Calculated values (SevenNet-0, SevenNet) of the change in volume per atom and distance to the site's neighbours for 10 point defects in crystals that contain tantalum follow.

| crystal | crystal structure | defect | change in volume (%) | mean distance to neighbours (Å) |
|---|---|---|---|---|
| Ba2TaBiO6 | R-3 | W-doped, cell of 40 atoms | 0.04 | 1.9851 |
| SrTa2O6 | P4/mmm | Hf-doped, cell of 36 atoms | 1.43 | 2.0793 |
| TaBO4 | I4_1/amd | W-doped, cell of 36 atoms | 0.54 | 2.0893 |
| TaNb5C6 | R32 | B-doped, cell of 24 atoms | 1.10 | 2.2412 |
| TaNbN2 | Pmm2 | 25% Sb, −1% biaxial strain in the (010) plane | 3.26 | 2.4056 |
| TiTaCN | R3m | Se-doped, cell of 28 atoms | 3.76 | 2.4613 |
| Ta4Co2N | Fd-3m | Mn-doped, cell of 28 atoms | 0.04 | 2.7330 |
| Ti3TaSi8 | Amm2 | 6.25% Sb | 2.41 | 2.7492 |
| TaCo4Mo | F-43m | Mn-doped, cell of 24 atoms | -0.94 | 2.7804 |
| Ta | bcc | Y-doped, cell of 32 atoms | 1.52 | 3.0075 |

Change in volume per atom does not follow distance to the site's neighbours in any clear way across these crystals.